## Point defects in crystals that contain aluminium and their defect formation energy, outward shift of the neighbours, density of states near the Fermi level and maximum shift of a host atom

The defect formation energy, outward shift of the neighbours, density of states near the Fermi level and maximum shift of a host atom of 6 point defects in crystals that contain aluminium were computed with r2SCAN in the unnamed plane-wave code. The table collects the results.

```
crystal      crystal structure                                                       defect  defect formation energy (eV)  mean outward shift of neighbours (Å)  DOS within 0.4 eV of the Fermi level (states/eV per atom)  max. shift of a host atom (Å)
NbAl10Mo                   R-3  Mo-on-Al antisite (next to 9 Al and 3 Nb), cell of 48 atoms                           0.2                                 −0.01                                                      0.250                          0.057
Al2Mo                   P4/mmm                                 Mo vacancy, cell of 35 atoms                           2.0                                 −0.03                                                      0.443                          0.073
Al5Mo                     R-3c                                 Mo vacancy, cell of 47 atoms                           1.6                                  0.00                                                      0.258                          0.081
TiAl2Ag                 P4/mmm                                 Al vacancy, cell of 31 atoms                           1.8                                 −0.01                                                      0.474                          0.110
TiNbAl6                   Cmmm                   Al vacancy (site 2 of 3), cell of 47 atoms                           2.9                                 −0.04                                                      0.385                          0.134
Al2Ga2AsPN2                 P2                           Ga-on-P antisite, cell of 32 atoms                           2.2                                  0.13                                                      0.148                          0.391
```

In general, a larger maximum shift of a host atom goes with a higher defect formation energy, with some exceptions. The tendency does not hold for the Mo vacancy in Al5Mo and the Mo vacancy in Al2Mo. Although the maximum shift of a host atom of the Mo vacancy in Al5Mo is larger (0.081 Å against 0.073 Å), its defect formation energy is lower (1.6 eV against 2.0 eV).

At 0.391 Å, the maximum shift of a host atom of the Ga-on-P antisite in Al2Ga2AsPN2 is the largest in the set. The maximum shift of a host atom of the Mo-on-Al antisite in NbAl10Mo is the smallest, at 0.057 Å. Crystals that contain molybdenum (3 of them) have a mean maximum shift of a host atom of 0.070 Å, compared with 0.212 Å for the others.

Each defect is neutral, and its energy is for atoms exchanged with the pure elements.